The table lists the product of resistivity and mean free path and density of 10 crystals that contain aluminium. The values were calculated with PBEsol in VASP 6.6.1.

| crystal | resistivity × mean free path (×10⁻¹⁶ Ω m²) | density (g/cm³) |
|---|---|---|
| AlCuW (Imma) | 21.679 | 11.465 |
| AlRh3 (P-6m2) | 7.424 | 10.260 |
| Al2CuAg2 (I4/mmm) | 11.387 | 7.455 |
| AlCu3 (P-6m2) | 10.708 | 7.366 |
| HfAl2 (I4/mmm) | 12.635 | 7.347 |
| BeAlCo2 (Heusler) | 9.129 | 6.413 |
| CaAl2Pb2 (P-3m1) | 42.038 | 6.302 |
| Al5Ir (Pmmm) | 8.695 | 6.053 |
| Al3Ag (Pmmm) | 7.419 | 4.798 |
| ZrAl3 (I4/mmm) | 15.659 | 4.187 |

The smallest product of resistivity and mean free path is found for Al3Ag, with 7.419 ×10⁻¹⁶ Ω m². The largest is found for CaAl2Pb2, with 42.038 ×10⁻¹⁶ Ω m². In this table, the product of resistivity and mean free path and the density show no clear relation. The product of resistivity and mean free path of AlRh3 and Al3Ag is nearly the same (7.424 ×10⁻¹⁶ Ω m² and 7.419 ×10⁻¹⁶ Ω m²). Their density values, 10.260 g/cm³ and 4.798 g/cm³, are clearly apart.